Results for sheets that contain selenium: layer spacing and minimum direct gap

Here you will find 6 sheets that contain selenium together with their layer spacing and minimum direct gap. Every value comes from a PBEsol+D3(BJ) calculation run in GPAW 26.7.0.

```
crystal                       form  layer spacing (Å)  minimum direct gap (eV)
Ga2SeS                    2 layers             7.5400                      2.0
BiSbTeSe2     parallel, Se over Bi             9.7515                      0.6
GaSe       turned 180°, Se over Ga             7.7941                      1.7
In2SeS      turned 180°, S over In             8.0499                      1.4
Al2SeS                    3 layers             7.8599                      2.3
Ga2TeSe    turned 180°, Se over Te             8.6514                      1.0
```

The largest layer spacing in this set belongs to BiSbTeSe2 (9.7515 Å). The smallest belongs to Ga2SeS (7.5400 Å). The layer spacing mostly runs against the minimum direct gap: when the minimum direct gap is larger, the layer spacing is usually smaller. An example that goes the other way: the minimum direct gap of Al2SeS (2.3 eV) is larger than that of Ga2SeS (2.0 eV), and still Al2SeS has a larger layer spacing, 7.8599 Å compared with 7.5400 Å.